The 17 indium-doped crystals below are listed with their maximum gap near the Fermi level and maximum atomic spin moment, computed by PBEsol in VASP.

```
crystal     crystal structure                             defect  max. gap near the Fermi level (eV)  max. spin moment of an atom (μB)
TiNF                   I4_1md         In-doped, cell of 30 atoms                                1.70                              0.22
GeSnO4                  I-4m2         In-doped, cell of 30 atoms                                1.23                              0.13
SrSnO3                    R-3         In-doped, cell of 30 atoms                                2.63                              0.13
SiGeSn2O8                  P2         In-doped, cell of 48 atoms                                1.89                              0.09
Mg2TiSiO6                  R3         In-doped, cell of 40 atoms                                3.17                              0.10
BaZrB2O6                  R-3         In-doped, cell of 40 atoms                                4.25                              0.06
SiGeSnN4                   Cc         In-doped, cell of 28 atoms                                1.44                              0.12
ZrHfO4                 P2_1/m         In-doped, cell of 24 atoms                                3.96                              0.38
LiNbO3                    R3c         In-doped, cell of 40 atoms                                3.15                              0.33
TiMnO3                    R-3         In-doped, cell of 40 atoms                                0.79                              4.23
WTeSe                       –  In-doped, sheet, cell of 36 atoms                                0.45                              0.10
CuSnF6                    P-1         In-doped, cell of 32 atoms                                2.02                              0.88
CaMgS2                   R-3m         In-doped, cell of 28 atoms                                1.86                              0.33
RbSn2P3O12                R-3         In-doped, cell of 36 atoms                                3.49                              0.06
HfGeO4                  F-43m         In-doped, cell of 24 atoms                                3.79                              0.16
Sn3N4                   Fd-3m         In-doped, cell of 28 atoms                                0.42                              0.09
CdSi2SnO7                  C2         In-doped, cell of 33 atoms                                2.37                              0.14
```

The 3 crystals that contain titanium have a mean maximum atomic spin moment of 1.52 μB, the remaining ones 0.21 μB. No trend linking maximum atomic spin moment to maximum gap near the Fermi level is evident in the data.